We calculated elastic constant C11 and elastic constant C33 for 8 crystals that contain gallium. The method was r2SCAN and the program was VASP. The results are collected in the table below. One column needs no calculation at all. The mean atomic mass comes straight from the chemical formula.

| crystal | structure | C11 (GPa) | mean atomic mass (u) | C33 (GPa) |
|---|---|---|---|---|
| GaInAs2 | R3m | 112.68 | 84 | 129 |
| Al4GaCo5 | P4/mmm | 332.76 | 47 | 334 |
| GaCuSe2 | I-42d | 97.49 | 73 | 98 |
| AgGaS2 | I-42d | 91.37 | 60 | 80 |
| GaIn2P3 | P3m1 | 132.49 | 65 | 150 |
| YGa2 | P6/mmm | 200.94 | 76 | 117 |
| GaBP2 | P-4m2 | 247.13 | 36 | 240 |
| Cr2Ga | I4/mmm | 368.86 | 58 | 297 |

The elastic constant C33 is highest for Al4GaCo5 (334 GPa) and lowest for AgGaS2 (80 GPa). On the whole, a higher elastic constant C33 goes with a higher elastic constant C11 in this table. A few crystals may not follow this. The tendency does not hold everywhere. Take GaInAs2 and YGa2. The elastic constant C33 of GaInAs2 is 129 GPa and that of YGa2 is 117 GPa, so GaInAs2 has the higher elastic constant C33. Even so, the elastic constant C11 of GaInAs2 is lower than that of YGa2, 112.68 GPa compared with 200.94 GPa.